Survey of density and volume per atom across crystals that contain silicon

We consider 10 crystals that contain silicon. Their density and volume per atom were computed in CP2K at the PBEsol level and are listed below. The mean atomic mass in the table was not computed. It is fixed by the chemical formula.

| crystal | structure | density (g/cm³) | mean atomic mass (u) | volume per atom (Å³) |
|---|---|---|---|---|
| WSiGe | Cmmm | 11.0 | 94.9 | 14.4 |
| TiPt3Si4 | Pm | 10.2 | 93.2 | 15.2 |
| CoNi3Si2Ge2 | Pm | 7.2 | 54.6 | 12.6 |
| HfVSi4 | Amm2 | 6.6 | 57.0 | 14.4 |
| ScZrNi4Si4 | Cmmm | 5.9 | 48.3 | 13.5 |
| SiGe3Sn2 | P3m1 | 4.9 | 80.6 | 27.1 |
| Si3Ge7 | R3m | 4.4 | 59.3 | 22.6 |
| ZrSiO4 | F222 | 2.7 | 30.6 | 19.0 |
| TiSiO4 | F222 | 2.3 | 23.3 | 16.7 |
| K6SiTe | Pmmm | 1.5 | 48.8 | 54.2 |

At the top of the range lies K6SiTe, with a volume per atom of 54.2 Å³. At the bottom lies CoNi3Si2Ge2, with 12.6 Å³. Crystals with a larger volume per atom tend to have a lower density. The rule is not strict. Compare TiPt3Si4 and ScZrNi4Si4. The volume per atom of TiPt3Si4 is larger, at 15.2 Å³ against 13.5 Å³. Yet its density is higher: 10.2 g/cm³ against 5.9 g/cm³. Why is TiPt3Si4 denser than ScZrNi4Si4, when its volume per atom is larger? The answer lies in the mean atomic mass, 93.2 u for TiPt3Si4 and 48.3 u for ScZrNi4Si4. Density is this mass divided by the volume per atom.